**Crystals of two elements and their minimum direct gaps**

Below are 12 crystals of two elements. Their minimum direct gaps were calculated with LDA (VWN). The program was FLEUR. The structures used here come from an earlier relaxation with HSE06+D3. The mean atomic mass is not a result of the calculations. It follows from the formula.

| crystal | minimum direct gap (eV) | mean atomic mass (u) |
|---|---|---|
| GeCl3 (R-3) | 3.369 | 45 |
| SnF4 (C2/c) | 3.190 | 39 |
| HgI (I4/mmm) | 1.913 | 164 |
| MoS2 (R3m) | 1.797 | 53 |
| HgO (Pnma) | 1.611 | 108 |
| HgS (P3_221) | 1.531 | 116 |
| HfSe2 (R-3m) | 1.292 | 112 |
| SiSe2 (CdI2 type) | 1.072 | 62 |
| ZrS3 (P2_1/m) | 1.038 | 47 |
| GaSe (P6_3/mmc) | 0.808 | 74 |
| InSe (P6_3/mmc) | 0.264 | 97 |
| InSe (R3m) | 0.253 | 97 |

The mean atomic mass does not tell us much about the minimum direct gap here. GeCl3 has the largest minimum direct gap, with 3.369 eV. InSe (R3m) has the smallest, with 0.253 eV. Group the crystals by whether they contain selenium. There are 5 that do, with a mean minimum direct gap of 0.738 eV. The others have a mean minimum direct gap of 2.064 eV.